Lattice parameter a and minimum optical phonon frequency for a set of crystals of space group Pmm2 that contain phosphorus

The table below lists the lattice parameter a and minimum optical phonon frequency of 15 crystals of space group Pmm2 that contain phosphorus, calculated with PBE in VASP 6.6.1.

```json
[
  {"crystal": "BaPbPI", "a (Å)": 4.4000, "min. optical phonon at Γ (cm⁻¹)": -27.23},
  {"crystal": "SrHgPBr", "a (Å)": 4.5461, "min. optical phonon at Γ (cm⁻¹)": 34.92},
  {"crystal": "AlInBiP", "a (Å)": 4.2872, "min. optical phonon at Γ (cm⁻¹)": 44.51},
  {"crystal": "GaTlAsP", "a (Å)": 4.1449, "min. optical phonon at Γ (cm⁻¹)": 46.96},
  {"crystal": "In4As3P", "a (Å)": 4.3357, "min. optical phonon at Γ (cm⁻¹)": 47.31},
  {"crystal": "Al2InP3", "a (Å)": 3.9914, "min. optical phonon at Γ (cm⁻¹)": 58.50},
  {"crystal": "AlTlAsP", "a (Å)": 4.1423, "min. optical phonon at Γ (cm⁻¹)": 59.57},
  {"crystal": "Ga4SbAsP2", "a (Å)": 4.0592, "min. optical phonon at Γ (cm⁻¹)": 60.01},
  {"crystal": "Al3InAs2P2", "a (Å)": 4.0384, "min. optical phonon at Γ (cm⁻¹)": 61.68},
  {"crystal": "AlInSbP", "a (Å)": 4.2469, "min. optical phonon at Γ (cm⁻¹)": 64.29},
  {"crystal": "AlGaIn2P4", "a (Å)": 4.0439, "min. optical phonon at Γ (cm⁻¹)": 64.36},
  {"crystal": "ZnSnAsP", "a (Å)": 4.1235, "min. optical phonon at Γ (cm⁻¹)": 65.85},
  {"crystal": "Al3GaAs2P2", "a (Å)": 3.9748, "min. optical phonon at Γ (cm⁻¹)": 76.87},
  {"crystal": "AlInAsP", "a (Å)": 4.1066, "min. optical phonon at Γ (cm⁻¹)": 80.20},
  {"crystal": "AlBSbP", "a (Å)": 3.4933, "min. optical phonon at Γ (cm⁻¹)": 116.70}
]
```

Minimum optical phonon frequency and lattice parameter a tend to move in opposite directions here, with some exceptions. Against the tendency, ZnSnAsP shows a higher minimum optical phonon frequency than Al2InP3 (65.85 cm⁻¹ vs. 58.50 cm⁻¹), while its lattice parameter a is larger (4.1235 Å vs. 3.9914 Å). In the table below, a negative phonon frequency stands for an imaginary one, and its presence indicates that the structure is unstable as given. These results say nothing about whether each crystal can be made. Several of the candidates exist only on paper.